**Calculated maximum atomic spin moments of crystals of space group P3m1**

For 14 crystals of space group P3m1, the table reports maximum atomic spin moments as obtained from calculations with HSE06. These calculations were carried out in the unnamed code. The geometries used here come from an earlier relaxation with PBE+D3(BJ). The column of mean atomic masses is derived from the formulas, not from the calculations.

| crystal | mean atomic mass (u) | max. spin moment of an atom (μB) |
|---|---|---|
| ReW3Se3S5 | 95 | 0.54 |
| VWTe2S2 | 92 | 1.07 |
| ReW3Se2S6 | 91 | 0.65 |
| TaReSeS3 | 90 | 0.55 |
| VPtSe3S | 86 | 1.31 |
| VMoTe2SeS | 86 | 1.17 |
| VBiSe2S2 | 80 | 1.27 |
| VMoTe2S2 | 78 | 1.05 |
| ReMoSeS3 | 76 | 0.48 |
| VWSe2S2 | 76 | 1.03 |
| Ta3VSeS7 | 75 | 1.09 |
| ReMo3Se3S5 | 73 | 0.53 |
| VWSeS3 | 68 | 1.01 |
| V2TeSeS2 | 62 | 1.23 |

No systematic trend links the mean atomic mass to the maximum atomic spin moment in this set.